Crystals of space group Imm2: shear modulus, bulk modulus and volume per atom

Included here are 11 crystals of space group Imm2, each with its shear modulus, bulk modulus and volume per atom. The calculations were carried out in UPET 0.3.1 at the PET-OMAD-S level.

```json
[
  {"crystal": "Hg5Te4S", "shear modulus (GPa)": 12.6, "bulk modulus (GPa)": 42, "volume per atom (Å³)": 32.5},
  {"crystal": "AlIn2Sb2P", "shear modulus (GPa)": 21.8, "bulk modulus (GPa)": 51, "volume per atom (Å³)": 29.3},
  {"crystal": "Si3Ge5Pb2", "shear modulus (GPa)": 28.7, "bulk modulus (GPa)": 57, "volume per atom (Å³)": 24.8},
  {"crystal": "AlGaBSb3", "shear modulus (GPa)": 32.5, "bulk modulus (GPa)": 61, "volume per atom (Å³)": 24.8},
  {"crystal": "Si3GeSn2", "shear modulus (GPa)": 31.3, "bulk modulus (GPa)": 62, "volume per atom (Å³)": 24.9},
  {"crystal": "AlGa2AsP2", "shear modulus (GPa)": 41.2, "bulk modulus (GPa)": 74, "volume per atom (Å³)": 21.0},
  {"crystal": "AlB2P3", "shear modulus (GPa)": 85.5, "bulk modulus (GPa)": 128, "volume per atom (Å³)": 14.1},
  {"crystal": "TaNbSb2", "shear modulus (GPa)": 65.6, "bulk modulus (GPa)": 140, "volume per atom (Å³)": 20.7},
  {"crystal": "AlNiCu", "shear modulus (GPa)": 55.6, "bulk modulus (GPa)": 152, "volume per atom (Å³)": 11.7},
  {"crystal": "Cu4Au3", "shear modulus (GPa)": 36.0, "bulk modulus (GPa)": 155, "volume per atom (Å³)": 13.9},
  {"crystal": "In2B3N5", "shear modulus (GPa)": 119.7, "bulk modulus (GPa)": 238, "volume per atom (Å³)": 8.9}
]
```

Of the crystals listed, In2B3N5 has the smallest volume per atom (8.9 Å³) and Hg5Te4S the largest (32.5 Å³). Crystals with a higher bulk modulus generally have a smaller volume per atom, although the pattern is not without exceptions. One counter-example is Si3GeSn2, whose bulk modulus of 62 GPa is higher than the 57 GPa of Si3Ge5Pb2. Even so, its volume per atom is larger, at 24.9 Å³ compared with 24.8 Å³.